### The maximum gap near the Fermi level and maximum atomic spin moment of tantalum vacancies from calculation

Using GPAW 26.7.0, I obtained the maximum gap near the Fermi level and maximum atomic spin moment of 6 tantalum vacancies at the r2SCAN level. These calculated values are listed in the table.

| crystal | crystal structure | defect | max. gap near the Fermi level (eV) | max. spin moment of an atom (μB) |
|---|---|---|---|---|
| TaCu3Se4 | P-43m | Ta vacancy, cell of 31 atoms | 1.19 | 0.09 |
| K2TaNbO6 | Fm-3m | Ta vacancy, cell of 39 atoms | 1.39 | 0.38 |
| TaCu3S4 | P-43m | Ta vacancy, cell of 31 atoms | 1.50 | 0.11 |
| Ta2O5 | C2/c | Ta vacancy, cell of 27 atoms | 1.64 | 0.30 |
| TaAgO3 | R-3c | Ta vacancy, cell of 39 atoms | 1.74 | 0.37 |
| KTaO3 | cubic perovskite | Ta vacancy, cell of 34 atoms | 2.23 | 0.41 |

At 2.23 eV, the maximum gap near the Fermi level of the Ta vacancy in KTaO3 is the largest in the table. The smallest maximum gap near the Fermi level, 1.19 eV, belongs to the Ta vacancy in TaCu3Se4. I observe a general tendency for the maximum atomic spin moment to be larger in crystals whose maximum gap near the Fermi level is larger, with some exceptions. The trend breaks down for the Ta vacancy in Ta2O5 relative to the Ta vacancy in K2TaNbO6. Its maximum gap near the Fermi level is larger, at 1.64 eV against 1.39 eV, but its maximum atomic spin moment is smaller, at 0.30 μB against 0.38 μB.